### Table of effective hole mass, mean nearest-neighbour distance and effective electron mass for crystals of space group Pmc2_1

Below are the effective hole mass, mean nearest-neighbour distance and effective electron mass of 14 crystals of space group Pmc2_1. All values come from calculations with PBE in VASP.

<table>
<tr><th>crystal</th><th>hole mass (mₑ)</th><th>mean nearest-neighbour distance (Å)</th><th>electron mass (mₑ)</th></tr>
<tr><td>SrPbS2O8</td><td>1.8</td><td>1.669</td><td>1.15</td></tr>
<tr><td>GaAlP2</td><td>0.3</td><td>2.379</td><td>0.32</td></tr>
<tr><td>GaInN2</td><td>0.1</td><td>2.023</td><td>0.05</td></tr>
<tr><td>NbVO5</td><td>3.7</td><td>1.784</td><td>1.18</td></tr>
<tr><td>NbGaO4</td><td>2.4</td><td>1.943</td><td>0.92</td></tr>
<tr><td>GaInP2</td><td>0.2</td><td>2.433</td><td>0.07</td></tr>
<tr><td>LaNbO4</td><td>1.3</td><td>2.050</td><td>2.06</td></tr>
<tr><td>AlGaPN</td><td>0.4</td><td>2.067</td><td>0.21</td></tr>
<tr><td>AgSbO2</td><td>0.3</td><td>2.183</td><td>0.34</td></tr>
<tr><td>LiHS</td><td>1.0</td><td>1.733</td><td>0.51</td></tr>
<tr><td>Cu2IBr</td><td>0.5</td><td>2.532</td><td>0.15</td></tr>
<tr><td>Al2SbAs</td><td>0.2</td><td>2.540</td><td>0.13</td></tr>
<tr><td>La2Te2BrCl</td><td>0.6</td><td>3.143</td><td>0.56</td></tr>
<tr><td>GaAlN2</td><td>0.6</td><td>1.918</td><td>0.24</td></tr>
</table>

The largest effective electron mass belongs to LaNbO4, at 2.06 mₑ. The smallest effective electron mass belongs to GaInN2, at 0.05 mₑ. As a tendency, a larger effective hole mass goes with a larger effective electron mass. A few crystals may depart from it.

Not every pair follows the tendency. Cu2IBr has the larger effective hole mass (0.5 mₑ, compared with 0.3 mₑ for GaAlP2), yet its effective electron mass is smaller (0.15 mₑ, compared with 0.32 mₑ). Averaged over the 3 crystals that contain niobium, the effective electron mass comes to 1.39 mₑ, compared with 0.34 mₑ for the rest.